**Crystals of space group P3m1: formation energy and minimum direct gap**

This table holds calculated formation energy and minimum direct gap of 10 crystals of space group P3m1. Method: LDA, program: GPAW 26.7.0. The mean atomic mass is not a calculated result. It follows from the formula.

```
crystal	formation energy (eV/atom)	mean atomic mass (u)	minimum direct gap (eV)
HfSi3O8	-3.070	33	4.439
MgZn3O4	-2.011	36	1.212
Mg3ZnS4	-1.353	33	2.656
Zn3BeSeS3	-0.890	48	2.435
Cd2SeS	-0.609	84	0.521
Ga2In2Se3S	-0.526	80	0.551
Al2InAsP2	-0.418	51	1.148
Sn2Se3S	-0.376	84	0.854
ZrSi7C8	-0.160	24	0.976
SiGe2C3	0.276	35	2.198
```

The minimum direct gap and the mean atomic mass tend to move in opposite directions: a larger minimum direct gap mostly comes with a lower mean atomic mass. Compare Zn3BeSeS3 and ZrSi7C8: the minimum direct gap is larger for Zn3BeSeS3 (2.435 eV, against 0.976 eV), but the mean atomic mass is higher (48 u, against 24 u). 3 crystals here contain silicon. Their minimum direct gap averages 2.538 eV, against 1.340 eV for the others. The minimum direct gap is largest for HfSi3O8, at 4.439 eV, and smallest for Cd2SeS, at 0.521 eV.